### Minimum direct gap and volume per atom of crystals of space group P-3m1

The table lists minimum direct gap and volume per atom for 10 crystals of space group P-3m1. All values were calculated with HSE06 in VASP.

```
crystal    minimum direct gap (eV)  volume per atom (Å³)
Mg4ZnCdO6                      3.9                 9.994
LuYN2                          1.6                14.033
MgBe2As2                       3.2                15.767
Li6I3N                         3.1                19.683
SrZn2P2                        1.8                20.715
SiGe                           1.5                21.310
SrMg2As2                       2.3                24.965
Sr2CaS3                        4.1                26.034
Sr2CaSe3                       3.8                29.258
Sr2CaTe3                       3.3                35.810
```

35.810 Å³ for Sr2CaTe3 is the largest volume per atom listed. The smallest is 9.994 Å³, for Mg4ZnCdO6. Across these crystals, minimum direct gap does not follow volume per atom in any clear way. Of the crystals listed, 3 contain calcium. For them the volume per atom averages 30.367 Å³. The remaining crystals average 18.067 Å³.